**Exercise: band gap and effective electron mass of crystals that contain arsenic**

This exercise uses calculated data for 8 crystals that contain arsenic. The table gives band gap and effective electron mass, obtained with PW91 in SIESTA. The geometries used here come from an earlier relaxation with PBEsol.

| crystal | band gap (eV) | electron mass (mₑ) |
|---|---|---|
| B5SbAs2P2 (I-4m2) | 0.401 | 0.35 |
| Ga5SbAs2P2 (I-4m2) | 0.554 | 0.05 |
| Sr3AsN (Pnma) | 0.735 | 0.14 |
| Al4GaInSb2As4 (Cm) | 0.848 | 0.08 |
| Al5SbAs2P2 (I-4m2) | 0.956 | 0.37 |
| Ca4AsPO (P4/mmm) | 1.240 | 0.27 |
| Ca4As2O (I4/mmm) | 1.251 | 0.25 |
| Al5GaAs6 (P3m1) | 1.340 | 0.12 |

The effective electron mass ranges from 0.05 mₑ for Ga5SbAs2P2 to 0.37 mₑ for Al5SbAs2P2. So Al5SbAs2P2 has the largest value, and Ga5SbAs2P2 has the smallest. Sorting by the band gap does not put the effective electron mass in any clear order. The two quantities appear unrelated here. Some crystals here contain gallium, namely 3 of them. Their effective electron mass averages 0.08 mₑ. The rest average 0.28 mₑ.